Calculated electron affinity and band gap for films that contain magnesium

The electron affinity and band gap of 7 films that contain magnesium follow. They were calculated with SIESTA, using PBEsol+D3. The crystal structures were relaxed beforehand with a different method, PBE.

```
crystal            crystal structure   film  electron affinity (eV)  band gap (eV)
MgZn4SeS4(11-20)                 R3m  3.9 Å                   2.812            3.4
MgCd4Se5(11-20)                  R3m  8.7 Å                   4.160            1.7
MgZnO2(11-20)                    R3m  4.9 Å                   3.301            2.1
Mg2ZnCdO4(11-20)                P3m1  6.7 Å                   3.878            1.6
MgCd2SeS2(11-20)                P3m1  6.3 Å                   3.712            2.2
Mg2SnO4(100)                    Pbam  5.2 Å                   4.472            2.1
MgZn3Se2S2(11-20)               P3m1  6.0 Å                   3.201            2.7
```

The band gap ranges from 1.6 eV for Mg2ZnCdO4(11-20) to 3.4 eV for MgZn4SeS4(11-20). The band gap and the electron affinity tend to move in opposite directions. A larger band gap usually comes with a smaller electron affinity. An exception: Mg2SnO4(100) has a larger band gap than Mg2ZnCdO4(11-20) (2.1 eV against 1.6 eV). Its electron affinity is larger all the same (4.472 eV against 3.878 eV). Of the crystals listed, 3 contain sulfur. Mean band gap: 2.8 eV. Mean for the remainder: 1.9 eV.